The longitudinal speed of sound and Young's modulus of 10 crystals of three elements are listed below. They were computed with SevenNet, using SevenNet-l3i5. The mean atomic mass follows directly from the formula. No calculation is needed for it.

```
crystal,longitudinal speed of sound (km/s),Young's modulus (GPa),mean atomic mass (u)
TiSiO4 (I4_1md),9.73,307.91,23.32
SiGe3S8 (C2),3.65,34.65,41.87
Mn6AlIn (Pm-3),5.09,146.69,58.93
Al2RhRu (P2/m),6.16,196.95,64.49
CoNiRu (I4mm),5.93,243.53,72.90
MnCrSb2 (Pnnm),3.97,86.31,87.61
In5CuSe8 (F-43m),3.53,37.70,90.67
CoCu3Pt3 (Imm2),4.16,104.40,119.26
FeNiIr2 (P4/mmm),4.88,258.25,124.74
PdPtTe4 (C2/m),2.82,47.15,135.32
```

Most crystals with a higher Young's modulus also have a higher longitudinal speed of sound. The rule is not strict. Compare FeNiIr2 with Al2RhRu. The Young's modulus is higher for FeNiIr2 (258.25 GPa) than for Al2RhRu (196.95 GPa). Still, the longitudinal speed of sound of FeNiIr2 is lower, at 4.88 km/s against 6.16 km/s.

The tendency also fails for PdPtTe4 and SiGe3S8. Of the two, PdPtTe4 has the higher Young's modulus, 47.15 GPa against 34.65 GPa. Even so, its longitudinal speed of sound of 2.82 km/s is lower than the value of 3.65 km/s for SiGe3S8. Of all crystals in the table, TiSiO4 has the highest Young's modulus, at 307.91 GPa. The lowest Young's modulus belongs to SiGe3S8, at 34.65 GPa.